For each of 7 crystals of space group C2/m, the table lists the minimum optical phonon frequency, mean nearest-neighbour distance and maximum zone-centre phonon frequency without LO shift. These are computed values, obtained with PBE as implemented in VASP.

```
crystal     min. optical phonon at Γ (cm⁻¹)  mean nearest-neighbour distance (Å)  max. phonon at Γ, no LO shift (cm⁻¹)
Mg2Al3GaO8                            158.1                                1.867                                722.93
CsLuS2O8                              -53.3                                1.690                               1209.91
Nb3Al8                                121.6                                2.723                                344.25
CdSnO3                                 65.1                                2.082                                626.36
W2MoSi6                               157.6                                2.606                                432.66
Ni3P2Cl2                              -72.7                                2.304                                372.88
Ca4TeCI2                               50.6                                2.797                                424.82
```

There is a tendency for the mean nearest-neighbour distance to be smaller when the maximum zone-centre phonon frequency without LO shift is higher. Compare W2MoSi6 with Ni3P2Cl2. The maximum zone-centre phonon frequency without LO shift of W2MoSi6 is higher (432.66 cm⁻¹ against 372.88 cm⁻¹), while its mean nearest-neighbour distance is larger (2.606 Å against 2.304 Å), contrary to the tendency. No crystal in the table exceeds the mean nearest-neighbour distance of Ca4TeCI2, which is 2.797 Å, and none falls below that of CsLuS2O8, which is 1.690 Å. If the table shows a negative phonon frequency, that frequency is in fact imaginary. The structure is then not stable in this form. It should be remembered that not all of these crystals need be makeable. The calculations do not decide this, and some exist only on paper.